**Calculated c-axis product of resistivity and mean free path and Drude plasma energy for crystals of two elements**

The table below lists the c-axis product of resistivity and mean free path and Drude plasma energy of 10 crystals of two elements, calculated with PBEsol in SIESTA.

| crystal | structure | c-axis product of resistivity and mean free path (×10⁻¹⁶ Ω m²) | Drude plasma energy (eV) |
|---|---|---|---|
| GaAu | P4/nmm | 12.0 | 6.78 |
| ScC2 | P6/mmm | 5.5 | 7.30 |
| TiAu | P4/nmm | 27.6 | 4.05 |
| TiNi | P4/mmm | 4.9 | 6.02 |
| TiH2 | I4/mmm | 13.5 | 3.20 |
| Li2F | CdI2 type | 224.2 | 4.44 |
| PtTe2 | CdI2 type | 17.1 | 4.90 |
| SnPb | P4/mmm | 8.8 | 9.30 |
| LaC2 | I4/mmm | 9.8 | 5.88 |
| NiRh | P4/mmm | 4.3 | 7.23 |

If the crystals are compared in pairs, the one with the larger c-axis product of resistivity and mean free path usually has the lower Drude plasma energy. The trend does not hold everywhere. Compare Li2F and TiH2, with a c-axis product of resistivity and mean free path of 224.2 ×10⁻¹⁶ Ω m² and 13.5 ×10⁻¹⁶ Ω m² respectively. Although Li2F has the larger c-axis product of resistivity and mean free path, its Drude plasma energy of 4.44 eV is higher than the 3.20 eV found for TiH2. Of the crystals in the table, SnPb has the highest Drude plasma energy (9.30 eV) and TiH2 the lowest Drude plasma energy (3.20 eV).